# Computed minimum direct gap, formation energy and mean nearest-neighbour distance for crystals of two elements

The minimum direct gap, formation energy and mean nearest-neighbour distance given here for 8 crystals of two elements are results of LDA calculations run in Quantum ESPRESSO. The mean atomic mass is given by the composition and needs no calculation.

| crystal | structure | minimum direct gap (eV) | mean atomic mass (u) | formation energy (eV/atom) | mean nearest-neighbour distance (Å) |
|---|---|---|---|---|---|
| Si3N4 | P6_3/m | 4.418 | 20.04 | -1.487 | 1.7254 |
| TiO2 | P4_2/mnm | 1.853 | 26.62 | -3.428 | 1.9303 |
| K3P | P6_3/mmc | 0.415 | 37.07 | -0.293 | 3.1876 |
| SnO2 | I4_1/amd | 2.063 | 50.24 | -1.919 | 2.0452 |
| Ta2O5 | Pmm2 | 2.705 | 63.13 | -3.212 | 1.9112 |
| SiGe9 | R3m | 0.187 | 68.18 | 0.008 | 2.4151 |
| WS2 | P6_3/mmc | 1.874 | 82.65 | -1.037 | 2.3891 |
| PbO | zinc blende | 0.413 | 111.60 | -1.060 | 2.3841 |

The largest mean nearest-neighbour distance in the table belongs to K3P, at 3.1876 Å, and the smallest to Si3N4, at 1.7254 Å. Crystals with a higher formation energy tend to have a larger mean nearest-neighbour distance. An exception appears when Si3N4 is compared with TiO2. With a formation energy of -1.487 eV/atom against -3.428 eV/atom, Si3N4 has the higher formation energy, while its mean nearest-neighbour distance (1.7254 Å) is smaller than that of TiO2 (1.9303 Å).